Quantum ESPRESSO calculations with PW91 supplied the minimum direct gaps of the 12 crystals that contain zirconium tabulated below. All structures were first relaxed with PBE. Mean atomic masses in the table come directly from the formulas, not from the calculations.

| crystal | structure | mean atomic mass (u) | minimum direct gap (eV) |
|---|---|---|---|
| ZrHf3O8 | Amm2 | 62.89 | 4.5 |
| ZrHfSi2O8 | I-4 | 37.82 | 4.5 |
| ZrO2 | Pbcn | 41.07 | 4.2 |
| ZrHfGe2O8 | I-4 | 45.25 | 4.1 |
| ZrO2 | P2_1/c | 41.07 | 3.7 |
| ZrO2 | P4_2/mnm | 41.07 | 3.6 |
| ZrHf2TiO8 | I-42m | 52.01 | 3.5 |
| ZrHfTi2O8 | I-4 | 41.12 | 3.3 |
| Zr2HfTiO8 | Cm | 44.73 | 3.0 |
| ZrZn4Si2GeN8 | P1 | 37.10 | 2.7 |
| Zr3Sn3N8 | R-3m | 52.99 | 1.8 |
| Zr3Ge3N8 | R-3m | 43.12 | 1.5 |

Across these crystals, mean atomic masses and minimum direct gaps vary without evident connection. Among the 9 crystals that contain oxygen, the minimum direct gap averages 3.8 eV. The remaining crystals average 2.0 eV. ZrHf2TiO8 and Zr3Sn3N8 have nearly the same mean atomic mass, 52.01 u and 52.99 u, but clearly different minimum direct gaps, 3.5 eV and 1.8 eV.